We start from 6 crystals with the wurtzite structure. For each of them the table gives the elastic constant C11, lattice parameter c and estimated Vickers hardness, calculated at the r2SCAN+D3(BJ) level with GPAW.

```
crystal  C11 (GPa)  c (Å)  estimated Vickers hardness (GPa)
BP          435.28  5.278                                27
AlP         166.30  6.331                                 8
GaP         174.74  6.340                                 8
AlAs        142.89  6.566                                 7
GaAs        146.09  6.570                                 7
InP         120.79  6.807                                 5
```

No crystal in the table exceeds BP in elastic constant C11 (435.28 GPa), and none falls below InP (120.79 GPa). In most cases, the crystal with the higher elastic constant C11 also has the higher estimated Vickers hardness. Consider BP 435.28 GPa, AlP 166.30 GPa, GaP 174.74 GPa, InP 120.79 GPa. Only one element changes, down a group, and the elastic constant C11 goes up at some steps and down at others.